# Crystals with the half-Heusler structure: calculated transverse speed of sound, formation energy and lattice parameter a

For 13 crystals with the half-Heusler structure, the table reports the transverse speed of sound, formation energy and lattice parameter a. All entries come from PBEsol calculations that we run in SIESTA.

| crystal | transverse speed of sound (km/s) | formation energy (eV/atom) | a (Å) |
|---|---|---|---|
| MgCdGe | 2.157 | −0.105 | 6.401 |
| KInSn | 1.782 | −0.124 | 7.318 |
| HfAlCu | 2.856 | −0.245 | 5.934 |
| MgAuSb | 1.881 | −0.375 | 6.507 |
| LiMgBi | 2.063 | −0.418 | 6.783 |
| HfAlAu | 2.433 | −0.508 | 6.220 |
| VCoSi | 4.469 | −0.590 | 5.377 |
| CaLiBi | 1.709 | −0.733 | 7.164 |
| TiNiSi | 4.475 | −0.817 | 5.528 |
| TiPtGe | 2.460 | −0.855 | 5.935 |
| TiPtSi | 2.851 | −0.966 | 5.854 |
| HfPtSi | 2.454 | −1.033 | 6.049 |
| ZrPtSi | 2.724 | −1.058 | 6.082 |

The lattice parameter a and the transverse speed of sound run in opposite directions: where the lattice parameter a is larger, the transverse speed of sound is usually lower. KInSn and CaLiBi illustrate a departure: the lattice parameter a is 7.318 Å for KInSn and 7.164 Å for CaLiBi, but the transverse speed of sound of KInSn (1.782 km/s) is higher than that of CaLiBi (1.709 km/s). Averaged over the 5 crystals that contain silicon, the transverse speed of sound is 3.395 km/s. The other crystals give a mean of 2.168 km/s.